## Computed volume per atom and formation energy of selected crystals that contain germanium

We calculated the volume per atom and formation energy of 10 crystals that contain germanium with PBEsol, using VASP 6.6.1. The results are summarized in the table. Mean atomic masses are derived from the formulas and are not outputs of the calculations. Whether every crystal here can be made is beyond what these calculations show. Some of them exist only on paper.

| crystal | structure | volume per atom (Å³) | formation energy (eV/atom) | mean atomic mass (u) |
|---|---|---|---|---|
| Pt5Ru2Si2Ge2 | P3m1 | 15.33 | −0.321 | 125.4 |
| NiPtGe | Pmn2_1 | 13.87 | −0.330 | 108.8 |
| ScAuGe | P6_3mc | 18.19 | −0.794 | 104.9 |
| ZrTiGe2 | Pmmn | 17.21 | −0.609 | 71.1 |
| ZrTi2VGe4 | Pmmm | 15.92 | −0.451 | 66.1 |
| Si2GeSn | P2_1/m | 23.96 | 0.091 | 61.9 |
| TiNbSiGe | Pmmm | 15.56 | −0.447 | 60.4 |
| VCo6Si3Ge3 | P6mm | 11.79 | −0.417 | 54.4 |
| Ni8Si5Ge3 | Cm | 12.31 | −0.496 | 51.7 |
| TaSi5Ge3C3 | Pm | 14.53 | 0.269 | 47.9 |

The formation energy does not follow the volume per atom in any clear way across this set. The mean formation energy is −0.220 eV/atom among the 6 crystals that contain silicon and −0.546 eV/atom among those that do not.